We calculate the c-axis phonon-limited hole mobility at 300 K, isotopically pure lattice thermal conductivity at 300 K and phonon-limited electron mobility at 300 K of 14 crystals of three elements with PBEsol, using Quantum ESPRESSO, and collect the results below. For the mobility, the bands were fitted to HSE06 in VASP, and the electron–phonon couplings come from a GGA in Quantum ESPRESSO.

| crystal | c-axis phonon-limited hole mobility at 300 K (cm²/(V s)) | lattice thermal conductivity at 300 K, single isotopes (W/(m K)) | electron mobility at 300 K (cm²/(V s)) |
|---|---|---|---|
| MgCdSe2 (R-3m) | 12.1 | 1.74 | 165.59 |
| Cd2TeS (P-4m2) | 59.1 | 4.39 | 674.56 |
| Mg2TeS (P-4m2) | 16.0 | 10.18 | 215.44 |
| Zn2TeS (P-4m2) | 105.8 | 12.83 | 524.73 |
| Li2ZrN2 (P-3m1) | 26.2 | 13.79 | 39.45 |
| Al2InN3 (P-3m1) | 77.1 | 13.97 | 475.71 |
| CdZnS2 (P-4m2) | 42.3 | 14.87 | 403.81 |
| Zr2SN2 (P-3m1) | 233.1 | 15.81 | 206.21 |
| AlInAs2 (P-4m2) | 240.1 | 19.99 | 3039.97 |
| Sc2AlN3 (P-3m1) | 651.1 | 22.85 | 582.02 |
| AlBAs2 (P3m1) | 276.2 | 46.76 | 479.69 |
| GaAlP2 (P3m1) | 115.4 | 50.32 | 403.71 |
| ScAl2N3 (I-4m2) | 26.7 | 89.13 | 457.81 |
| B2SbAs (R3m) | 1229.3 | 365.42 | 681.58 |

AlInAs2 has the highest phonon-limited electron mobility at 300 K in the table, at 3039.97 cm²/(V s), and Li2ZrN2 the lowest, at 39.45 cm²/(V s). In general, where the c-axis phonon-limited hole mobility at 300 K is higher, the phonon-limited electron mobility at 300 K is higher too. One exception is Zr2SN2 compared with Cd2TeS. Its c-axis phonon-limited hole mobility at 300 K is higher (233.1 cm²/(V s) against 59.1 cm²/(V s)), while its phonon-limited electron mobility at 300 K is lower (206.21 cm²/(V s) against 674.56 cm²/(V s)). Averaged over the 3 crystals that contain arsenic, the phonon-limited electron mobility at 300 K is 1400.41 cm²/(V s). The other crystals average 377.19 cm²/(V s).